# Lattice parameter b and volume per atom of crystals of space group Pm that contain sulfur

Here we look at 10 crystals of space group Pm that contain sulfur. Their lattice parameter b and volume per atom were calculated in GPAW 26.7.0 with PBE+D3(BJ), and the table below shows the results. The column with the mean atomic mass is derived from the formula and does not come from the calculations.

| crystal | mean atomic mass (u) | b (Å) | volume per atom (Å³) |
|---|---|---|---|
| Sb4Te2Se3S | 101.12 | 4.08 | 27.419 |
| HfPtTe2S2 | 115.48 | 3.77 | 23.068 |
| Hf3TaSe5S3 | 100.62 | 3.60 | 22.359 |
| Hf2PS2Cl | 81.25 | 3.63 | 21.926 |
| TaGaSe2S2 | 78.79 | 3.50 | 21.924 |
| NbMo3Te3Se2S3 | 84.81 | 3.27 | 20.671 |
| ZrHfS6 | 57.76 | 3.59 | 20.041 |
| W3SnSe2S6 | 85.04 | 3.26 | 19.341 |
| VAlSe2S2 | 50.00 | 3.29 | 19.015 |
| LuVS6 | 52.28 | 3.37 | 18.864 |

Of all the crystals here, Sb4Te2Se3S has the largest lattice parameter b (4.08 Å), while W3SnSe2S6 has the smallest (3.26 Å). Crystals with a larger volume per atom tend to have a larger lattice parameter b as well.

Contrary to this tendency, NbMo3Te3Se2S3 has a larger volume per atom than LuVS6 (20.671 Å³ against 18.864 Å³), while its lattice parameter b is smaller (3.27 Å against 3.37 Å). If we split the table into the 3 crystals that contain tellurium and the remaining ones, the mean lattice parameter b is 3.71 Å for the first group and 3.46 Å for the second.